Here are 10 crystals of four elements. The columns show volume per atom and density. These are calculated values. The method is PBEsol, and the program is VASP. The mean atomic mass is known from the formula alone. The calculations do not produce it. Some crystals in this list exist only on paper. Whether the others can all be made is not shown by these calculations.

```
crystal      structure  mean atomic mass (u)  volume per atom (Å³)  density (g/cm³)
Mg2Be4P3N           Cm                 19.16                12.586             2.53
B4As2PN            R3m                 29.76                11.237             4.40
HfTi2Si3O12         P1                 30.58                16.348             3.11
Na4I3BrO12          R3                 37.23                15.447             4.00
Al2In3AsN4         R3m                 52.94                15.581             5.64
HfTi2WSi4           Pm                 71.30                14.869             7.96
Zr4Ti4Ag3Au       I4mm                 89.75                18.465             8.07
Cs2AgSbBr6      P4/mmm                 97.49                34.522             4.69
HfTa2PbSe8          Cm                114.95                27.983             6.82
MgHg2TeSe2        Immm                118.50                23.800             8.27
```

- The top value of the density belongs to MgHg2TeSe2: 8.27 g/cm³. The bottom value belongs to Mg2Be4P3N: 2.53 g/cm³.
- Compare the density with the mean atomic mass. Crystals with a higher density mostly have a higher mean atomic mass too. This is a tendency, not a rule.
- An exception is HfTi2WSi4 compared with Cs2AgSbBr6. Its density is higher: 7.96 g/cm³ versus 4.69 g/cm³. Its mean atomic mass is lower: 71.30 u versus 97.49 u.
- More room per atom explains why Cs2AgSbBr6 is less dense than HfTi2WSi4. The volume per atom of Cs2AgSbBr6 is 34.522 Å³. That of HfTi2WSi4 is 14.869 Å³. This holds even though Cs2AgSbBr6 has the heavier atoms. Density is mean atomic mass over volume per atom.
- The mean density is 4.19 g/cm³ for the 3 crystals that contain nitrogen. It is 6.13 g/cm³ for the remaining ones.